Listed here are the band gap and effective electron mass of 9 crystals of space group R3m. All values were obtained from r2SCAN calculations run in VASP.

\begin{tabular}{lrr}
\hline
crystal & band gap (eV) & electron mass (mₑ) \\
\hline
KNO3 & 3.52 & 2.7 \\
ZnPbTeS & 1.05 & 0.5 \\
CdSnTe2 & 0.81 & 0.5 \\
Tl3BiSe3 & 1.23 & 0.4 \\
GaAsO3 & 3.35 & 0.4 \\
AlGa4P5 & 1.86 & 0.4 \\
NaAsSe2 & 0.78 & 0.2 \\
Zn3Hg2Se4S & 0.40 & 0.1 \\
AlIn4N5 & 0.31 & 0.1 \\
\hline
\end{tabular}

The largest band gap in the table is found for KNO3 (3.52 eV), and the smallest band gap for AlIn4N5 (0.31 eV). Effective electron mass and band gap follow each other loosely: the crystals with a larger effective electron mass are mostly those with a larger band gap. Exceptions exist, such as ZnPbTeS compared with GaAsO3. The effective electron mass of ZnPbTeS (0.5 mₑ) is larger than that of GaAsO3 (0.4 mₑ), but its band gap (1.05 eV) is smaller than 3.35 eV.